## Calculated density and formation energy for a set of crystals of space group Pm

The density and formation energy of 11 crystals of space group Pm were determined by r2SCAN+D3(BJ) calculations in VASP and are presented below.

| crystal | density (g/cm³) | formation energy (eV/atom) |
|---|---|---|
| ZrHfMo2S8 | 5.02 | -1.2640 |
| TaNbMo2S8 | 5.41 | -1.1536 |
| Ti4Te3SeS4 | 4.63 | -1.1265 |
| Ti2Nb2Te3Se5 | 6.06 | -0.9053 |
| NbW3S8 | 6.73 | -0.8789 |
| W3MoSe4S4 | 7.86 | -0.8210 |
| VMo3Te2S6 | 5.48 | -0.7867 |
| NbW3Se7S | 8.21 | -0.6238 |
| ReMo3Te4S4 | 7.23 | -0.4852 |
| TaPtTe2Se2 | 8.84 | -0.4722 |
| W4Te3Se5 | 9.30 | -0.3987 |

- A higher density is, for the most part, accompanied by a higher formation energy.
- This tendency is not without exceptions. Although NbW3S8 has the higher density (6.73 g/cm³ against 5.48 g/cm³ for VMo3Te2S6), its formation energy of -0.8789 eV/atom is lower than that of VMo3Te2S6, -0.7867 eV/atom.
- Among the crystals considered, W4Te3Se5 has the highest density (9.30 g/cm³), while Ti4Te3SeS4 has the lowest (4.63 g/cm³).
- Separating the 4 crystals that contain tungsten from the rest gives mean density values of 8.03 g/cm³ and 6.10 g/cm³, respectively.
- Although TaNbMo2S8 and VMo3Te2S6 have nearly the same density (5.41 g/cm³ and 5.48 g/cm³), their formation energy differs clearly, at -1.1536 eV/atom and -0.7867 eV/atom.